# Density of states near the Fermi level and maximum shift of a host atom for a set of point defects in crystals that contain silicon

For 13 point defects in crystals that contain silicon, the table gives the density of states near the Fermi level and maximum shift of a host atom. These are calculated values, obtained with PBEsol in VASP 6.6.1.

```
crystal,crystal structure,defect,DOS within 0.4 eV of the Fermi level (states/eV per atom),max. shift of a host atom (Å)
Hf3Si2,P4/mbm,"Hf vacancy (6-fold site), cell of 29 atoms",0.651,0.087
Ti3IrSi4,Pm,"Si-on-Ir antisite, cell of 32 atoms",0.559,0.287
TaNiSi,half-Heusler,"Si vacancy, cell of 23 atoms",0.463,0.117
ZrPtSi2,Pmc2_1,"Zr vacancy, cell of 31 atoms",0.448,0.317
RuMo3Si8,Cmmm,"Si vacancy (next to 3 Mo, 1 Ru and 4 Si), cell of 23 atoms",0.425,0.156
TiTaSi4,Amm2,"Ti-on-Si antisite (site 3 of 4), cell of 30 atoms",0.422,0.147
W4Si5Ge3,Pm,"Si-on-W antisite (site 1 of 4), cell of 24 atoms",0.296,0.214
TaSi2,P6_222,"Ta vacancy, cell of 26 atoms",0.292,0.168
HfTiSi4,Amm2,"Si-on-Ti antisite, cell of 30 atoms",0.270,0.068
BaMg4Si3,P4/mmm,"Ba vacancy, cell of 31 atoms",0.232,0.103
CoNiSi4,P4/mmm,"C interstitial, cell of 25 atoms",0.232,0.298
NbSi3C4,P3m1,"Si-on-Nb antisite, cell of 32 atoms",0.202,0.198
NaAlSi,P4/nmm,"H interstitial, +0.75% biaxial strain in the (001) plane, cell of 25 atoms",0.175,0.289
```

In this table the density of states near the Fermi level and the maximum shift of a host atom show no clear relation to each other.